### Calculated minimum direct gap and longitudinal speed of sound for crystals that contain cadmium

This table covers 10 crystals that contain cadmium. Their minimum direct gap and longitudinal speed of sound were calculated in VASP 6.6.1 at the PBEsol level.

| crystal | minimum direct gap (eV) | longitudinal speed of sound (km/s) |
|---|---|---|
| Cd4Te2SeS (P-42m) | 0.419 | 3.48 |
| BeCd2Se3 (Cc) | 1.256 | 4.06 |
| K4CdBi2 (R-3m) | 0.453 | 2.32 |
| Sr2CdSe2F2 (P-4m2) | 1.887 | 4.18 |
| RbKCd2F6 (Fm-3m) | 2.978 | 4.58 |
| ZrCdAu6Se6 (R3) | 0.625 | 1.75 |
| KCdF3 (cubic perovskite) | 4.648 | 4.77 |
| AlCdAsSe (R3m) | 1.025 | 4.46 |
| CdTe2 (Pa-3) | 0.471 | 3.13 |
| Cd2HgSeS2 (Imm2) | 0.207 | 3.64 |

On the whole, entries whose minimum direct gap is larger also show a higher longitudinal speed of sound. Compare ZrCdAu6Se6 and Cd2HgSeS2: ZrCdAu6Se6 has the larger minimum direct gap, 0.625 eV against 0.207 eV, yet its longitudinal speed of sound of 1.75 km/s is lower than the 3.64 km/s found for Cd2HgSeS2. In this set, the longitudinal speed of sound is highest for KCdF3 (4.77 km/s) and lowest for ZrCdAu6Se6 (1.75 km/s). Mean longitudinal speed of sound: 4.51 km/s for the 3 crystals that contain fluorine, 3.26 km/s for the others.